Crystals that contain sulfur and their calculated Debye temperature, Young's modulus, bulk modulus and band gap

The table below lists the Debye temperature, Young's modulus, bulk modulus and band gap of 20 crystals that contain sulfur, all calculated with PBEsol in the unnamed code.

| crystal | structure | elastic Debye temperature (K) | Young's modulus (GPa) | bulk modulus (GPa) | band gap (eV) |
|---|---|---|---|---|---|
| Li2ZnSiS4 | Pmn2_1 | 343.4 | 51 | 47 | 2.8 |
| Al2S3 | R-3c | 564.5 | 143 | 103 | 2.4 |
| La2HSeSF | P3m1 | 360.1 | 127 | 87 | 1.7 |
| ZnIn2S4 | spinel | 305.8 | 81 | 77 | 1.3 |
| YAgS2 | P-42_1m | 304.4 | 85 | 71 | 1.2 |
| MgHgS2 | Cm | 212.5 | 46 | 58 | 1.1 |
| Ga4SiGeS2 | I-4 | 344.8 | 91 | 64 | 1.0 |
| In4SeS3 | Pm | 218.2 | 50 | 33 | 0.7 |
| Th4Se3SO4 | I4mm | 332.6 | 171 | 134 | 0.7 |
| BaW2S6 | C2/m | 215.0 | 49 | 49 | 0.6 |
| Zn6TeSe3S2 | P2 | 303.2 | 90 | 73 | 0.5 |
| Pb6Te2Se3S | P3m1 | 200.1 | 73 | 51 | 0.3 |
| La4Se3S | Pm-3m | 269.5 | 98 | 80 | 0.0 |
| Nb3S4 | P6_3/m | 408.1 | 140 | 103 | 0.0 |
| Sn3PbSeS3 | Imma | 257.6 | 81 | 60 | 0.0 |
| Nb2S5 | C2/m | 230.8 | 34 | 31 | 0.0 |
| Cu3AsS4 | I-42m | 345.4 | 89 | 85 | 0.0 |
| Sn4Te2SeS | P2/m | 242.3 | 78 | 52 | 0.0 |
| V2NiS4 | C2/m | 518.1 | 175 | 120 | 0.0 |
| WSnS4 | Imma | 252.1 | 60 | 33 | 0.0 |

The Debye temperature ranges from 200.1 K for Pb6Te2Se3S up to 564.5 K for Al2S3. Crystals with a higher Debye temperature mostly have a higher Young's modulus as well. One exception: Li2ZnSiS4 has a higher Debye temperature than La4Se3S (343.4 K against 269.5 K), while its Young's modulus is lower (51 GPa against 98 GPa).